**Calculated density of states near the Fermi level, distance to the site's neighbours, substitution energy and change in volume per atom for zinc-doped crystals**

I ran PBEsol calculations in the unnamed code for 11 zinc-doped crystals, and the table collects the resulting density of states near the Fermi level, distance to the site's neighbours, substitution energy and change in volume per atom.

```
crystal	crystal structure	defect	DOS within 0.4 eV of the Fermi level (states/eV per atom)	mean distance to neighbours (Å)	substitution energy (eV)	change in volume (%)
FeNi3	Cu3Au type	Zn-doped, cell of 32 atoms	0.8	2.49	-0.4	0.18
CuPSe	Pnma	Zn-doped, cell of 24 atoms	0.2	2.42	-0.3	1.10
V3Cu2	I4/mmm	Zn-doped, cell of 25 atoms	0.8	2.71	-0.1	0.65
HfCo4Ge6	I-42m	Zn-doped, cell of 33 atoms	0.5	2.40	0.0	-0.43
LiMg7	P-6m2	Zn-doped, +0.5% biaxial strain in the (0001) plane, cell of 24 atoms	0.4	3.10	0.1	-1.20
ScAl	R-3m	Zn-doped, +4.5% biaxial strain in the (111) plane, cell of 32 atoms	0.6	2.95	0.1	-0.15
Ti2Al2NiCu2Ir	P-4m2	Zn-doped, cell of 32 atoms	0.5	2.59	0.1	0.48
MnAl12	Im-3	Zn-doped, cell of 26 atoms	0.3	2.76	0.1	-0.46
BaIn9Ir2	P6/mmm	Zn-doped, cell of 24 atoms	0.2	3.02	0.2	-1.24
Zr3AlIn2	P4/mmm	Zn-doped, cell of 24 atoms	0.7	2.98	0.4	-0.37
Ti3In	P6_3/mmc	Zn-doped, cell of 24 atoms	1.3	2.85	0.4	-1.62
```

Of all the crystals in the table, Zn-doped CuPSe has the largest change in volume per atom, 1.10 %. The smallest change in volume per atom, −1.62 %, belongs to Zn-doped Ti3In. As a rule of thumb, the change in volume per atom and the substitution energy pull in opposite directions here: where the change in volume per atom is larger, the substitution energy tends to be lower. The rule does not hold for Zn-doped Zr3AlIn2 compared with Zn-doped LiMg7. Its change in volume per atom is larger (−0.37 % versus −1.20 %), but its substitution energy is higher (0.4 eV versus 0.1 eV). I found another exception in Zn-doped Ti2Al2NiCu2Ir and Zn-doped HfCo4Ge6. Although Zn-doped Ti2Al2NiCu2Ir has the larger change in volume per atom of the two, 0.48 % versus −0.43 %, its substitution energy is higher: 0.1 eV against 0.0 eV for Zn-doped HfCo4Ge6. The 3 crystals that contain copper have a mean change in volume per atom of 0.74 %, the others one of −0.66 %. All defects here are neutral, and I give their energies for atoms exchanged with the pure elements.